The ionisation energy and minimum direct gap in the following table are calculated values. They were obtained with HSE06 in VASP 6.6.1 for 15 single layers. The crystal structures were relaxed beforehand with r2SCAN, a different method from the one used for these calculations.

<table>
<tr><th>crystal</th><th>ionisation energy (eV)</th><th>minimum direct gap (eV)</th></tr>
<tr><td>Cs2O</td><td>2.36</td><td>1.770</td></tr>
<tr><td>WMoTe3S</td><td>5.21</td><td>1.448</td></tr>
<tr><td>GaBi2SbTe6</td><td>5.43</td><td>1.072</td></tr>
<tr><td>PbSb2Te4</td><td>5.43</td><td>1.340</td></tr>
<tr><td>BiSbTe2Se</td><td>5.51</td><td>1.308</td></tr>
<tr><td>Sc2Sn2S5</td><td>5.85</td><td>1.291</td></tr>
<tr><td>Sc4Te3Se3</td><td>5.86</td><td>1.304</td></tr>
<tr><td>Pt2SnSe6</td><td>6.04</td><td>2.027</td></tr>
<tr><td>In2Ge2S5</td><td>6.18</td><td>1.458</td></tr>
<tr><td>W2MoS6</td><td>6.20</td><td>2.124</td></tr>
<tr><td>Sc2Ge2S5</td><td>6.26</td><td>1.446</td></tr>
<tr><td>Pt2SnS6</td><td>6.80</td><td>2.728</td></tr>
<tr><td>HfS2</td><td>6.99</td><td>3.014</td></tr>
<tr><td>ZrO2</td><td>8.89</td><td>6.437</td></tr>
<tr><td>SnO2</td><td>9.59</td><td>4.957</td></tr>
</table>

The minimum direct gap ranges from 1.072 eV for GaBi2SbTe6 to 6.437 eV for ZrO2. If you compare the ionisation energy and the minimum direct gap column, you will see that a higher ionisation energy mostly goes with a larger minimum direct gap. Not every pair fits. Take Sc4Te3Se3 (ionisation energy 5.86 eV, minimum direct gap 1.304 eV) and Cs2O (ionisation energy 2.36 eV, minimum direct gap 1.770 eV): Sc4Te3Se3 has the higher ionisation energy, yet its minimum direct gap is smaller. If you split the table into the 3 crystals that contain oxygen and the rest, the mean minimum direct gap is 4.388 eV for the first group and 1.713 eV for the second.